For 9 crystals that contain lead I calculated the band gaps with HSE06, running the calculations in VASP 6.6.1. The table lists the results. Before these calculations, the crystal structures were relaxed with rev-vdW-DF2. Note on the mean atomic mass: it is derived from the formula, not from the calculations.

\begin{tabular}{lrrr}
\hline
crystal & structure & band gap (eV) & mean atomic mass (u) \\
\hline
VInPb2O6 & Pmm2 & 2.307 & 67.6 \\
HgPbS2 & P-6m2 & 0.000 & 118.0 \\
NbInPb2O6 & Pmm2 & 3.461 & 71.8 \\
Pb2SO & P-4m2 & 0.872 & 115.6 \\
In2Pb2Se5 & P-3m1 & 0.572 & 115.4 \\
Pb2TeO & P-4m2 & 0.000 & 139.5 \\
TaInPb2O6 & Pmm2 & 3.632 & 80.6 \\
Pb4Se3S & Pmm2 & 0.781 & 137.2 \\
VPb3PO8 & R3m & 4.361 & 64.0 \\
\hline
\end{tabular}

The band gap rises at each step along VInPb2O6 2.307 eV, NbInPb2O6 3.461 eV, TaInPb2O6 3.632 eV, where one element moves down its group. On the whole, a higher mean atomic mass goes with a smaller band gap in this table. TaInPb2O6 has a higher mean atomic mass than VInPb2O6 (80.6 u against 67.6 u), yet its band gap is larger (3.632 eV against 2.307 eV). The 6 crystals that contain oxygen have a mean band gap of 2.439 eV, the others one of 0.451 eV.